Films that contain mercury and their electron affinity, ionisation energy and band gap

The electron affinity, ionisation energy and band gap of 7 films that contain mercury were computed with PBE in GPAW 26.7.0. The table collects the results.

<table>
<tr><th>crystal</th><th>crystal structure</th><th>film</th><th>electron affinity (eV)</th><th>ionisation energy (eV)</th><th>band gap (eV)</th></tr>
<tr><td>Hg2SeS(11-20)</td><td>P3m1</td><td>4.3 Å</td><td>4.16</td><td>5.622</td><td>1.459</td></tr>
<tr><td>Hg3TeSe2(110)</td><td>–</td><td>7 Å, Se at the surface</td><td>4.85</td><td>5.383</td><td>0.534</td></tr>
<tr><td>HgTe(10-10)</td><td>P3_221</td><td>15.1 Å</td><td>4.28</td><td>5.158</td><td>0.875</td></tr>
<tr><td>Cu2HgI4(101)</td><td>I-42m</td><td>16.7 Å</td><td>4.38</td><td>5.238</td><td>0.855</td></tr>
<tr><td>ZnCdHg2S4(010)</td><td>Cm</td><td>8.2 Å</td><td>4.60</td><td>5.851</td><td>1.254</td></tr>
<tr><td>Hg2PBr(11-20)</td><td>R3m</td><td>4.3 Å</td><td>3.84</td><td>5.813</td><td>1.968</td></tr>
<tr><td>Zn3CdHg2Se6(010)</td><td>Cm</td><td>12.7 Å</td><td>4.65</td><td>5.587</td><td>0.932</td></tr>
</table>

The ionisation energy ranges from 5.158 eV for HgTe(10-10) to 5.851 eV for ZnCdHg2S4(010). The ionisation energy tends to be higher in crystals whose band gap is larger. HgTe(10-10) and Hg3TeSe2(110) go against this tendency. The band gap of HgTe(10-10) is larger (0.875 eV against 0.534 eV), yet its ionisation energy is lower (5.158 eV against 5.383 eV).